### Properties of crystals of space group P-43m that contain tellurium: formation energy and lattice parameter a

The table below lists the formation energy and lattice parameter a of 8 crystals of space group P-43m that contain tellurium, calculated with MACE-MPA-0 in MACE. No calculation is involved in the mean atomic mass, which is obtained from the formula of each crystal.

```
crystal,mean atomic mass (u),formation energy (eV/atom),a (Å)
Mg4TeSe3,57.72,-1.16,6.13
Zn4TeO3,54.64,-1.10,4.98
Be4TeSe3,50.07,-0.65,5.34
Zn4TeSe3,78.25,-0.64,5.87
Cd4TeSe3,101.77,-0.59,6.34
Cd4Te3Se,113.93,-0.52,6.54
Cd3HgTe4,131.03,-0.42,6.66
CdHg3Te4,153.07,-0.27,6.66
```

The 4 crystals that contain cadmium have a mean lattice parameter a of 6.55 Å, compared with 5.58 Å for the rest. A higher mean atomic mass tends to go with a larger lattice parameter a, although the relation is not strict. Against this tendency, the lattice parameter a of Zn4TeO3 is smaller than that of Be4TeSe3, 4.98 Å as opposed to 5.34 Å, even though Zn4TeO3 has the higher mean atomic mass of the two (54.64 u as opposed to 50.07 u).